### Table of distance to the site's neighbours and maximum atomic spin moment for cadmium-doped crystals

This table reports calculated distance to the site's neighbours and maximum atomic spin moment for 15 cadmium-doped crystals. The calculations were made with PBEsol in VASP 6.6.1.

<table>
<tr><th>crystal</th><th>crystal structure</th><th>defect</th><th>mean distance to neighbours (Å)</th><th>max. spin moment of an atom (μB)</th></tr>
<tr><td>AlGaCu2O4</td><td>P-3m1</td><td>Cd-doped, cell of 32 atoms</td><td>2.17</td><td>0.09</td></tr>
<tr><td>AlInO3</td><td>R32</td><td>Cd-doped, cell of 40 atoms</td><td>2.27</td><td>0.09</td></tr>
<tr><td>AlGa3O6</td><td>R3</td><td>Cd-doped, cell of 40 atoms</td><td>2.19</td><td>0.09</td></tr>
<tr><td>ScIn3O6</td><td>R3</td><td>Cd-doped, cell of 40 atoms</td><td>2.27</td><td>0.10</td></tr>
<tr><td>Al3GaO6</td><td>R3</td><td>Cd-doped, cell of 40 atoms</td><td>2.19</td><td>0.10</td></tr>
<tr><td>ScAlGa2N4</td><td>P-42m</td><td>Cd-doped, cell of 32 atoms</td><td>2.21</td><td>0.10</td></tr>
<tr><td>LaAlO3</td><td>R-3c</td><td>Cd-doped, cell of 40 atoms</td><td>2.14</td><td>0.11</td></tr>
<tr><td>GaNO4</td><td>I-4</td><td>Cd-doped, cell of 24 atoms</td><td>2.16</td><td>0.11</td></tr>
<tr><td>Li3Al2GaO6</td><td>C2/m</td><td>Cd-doped, cell of 36 atoms</td><td>2.16</td><td>0.12</td></tr>
<tr><td>NaLiTaNbO6</td><td>R3</td><td>Cd-doped, cell of 40 atoms</td><td>2.32</td><td>0.15</td></tr>
<tr><td>InGaZnO4</td><td>R3m</td><td>Cd-doped, cell of 28 atoms</td><td>2.14</td><td>0.19</td></tr>
<tr><td>Al2GaN3</td><td>P3m1</td><td>Cd-doped, cell of 24 atoms</td><td>2.15</td><td>0.21</td></tr>
<tr><td>K3BiO3</td><td>P2_13</td><td>Cd-doped, cell of 28 atoms</td><td>2.08</td><td>0.21</td></tr>
<tr><td>GaAlN2</td><td>R3m</td><td>Cd-doped, cell of 28 atoms</td><td>2.18</td><td>0.23</td></tr>
<tr><td>MnCuSb</td><td>I-4m2</td><td>Cd-doped, cell of 24 atoms</td><td>2.61</td><td>3.82</td></tr>
</table>

The 11 crystals that contain oxygen have a mean maximum atomic spin moment of 0.12 μB, and the others one of 1.09 μB. Sorting the crystals by maximum atomic spin moment does not bring their distances to the site's neighbours into any recognizable pattern.